**Crystals of space group I-4 compared by band gap and lattice parameter a**

The table lists the band gap and lattice parameter a of 7 crystals of space group I-4, calculated with PBEsol+U in VASP. The mean atomic mass column is taken from the formulas rather than computed.

| crystal | band gap (eV) | mean atomic mass (u) | a (Å) |
|---|---|---|---|
| Zn2GaPN4 | 3.089 | 35.94 | 4.3885 |
| AlGaCu2S4 | 1.666 | 44.00 | 5.2812 |
| Al2CuAuS4 | 1.602 | 55.34 | 5.3984 |
| MgZnSiGeP4 | 1.232 | 39.29 | 5.5249 |
| Zn2SiGeP4 | 1.045 | 44.42 | 5.3815 |
| AlGaCu2Se4 | 0.880 | 67.46 | 5.5786 |
| AlGaCu2Te4 | 0.851 | 91.77 | 6.0032 |

On the whole, entries whose band gap is larger show a smaller lattice parameter a. Compare Al2CuAuS4 and Zn2SiGeP4: Al2CuAuS4 has the larger band gap, 1.602 eV against 1.045 eV, yet its lattice parameter a of 5.3984 Å is larger than the 5.3815 Å found for Zn2SiGeP4. The largest lattice parameter a in the table belongs to AlGaCu2Te4 (6.0032 Å), the smallest to Zn2GaPN4 (4.3885 Å).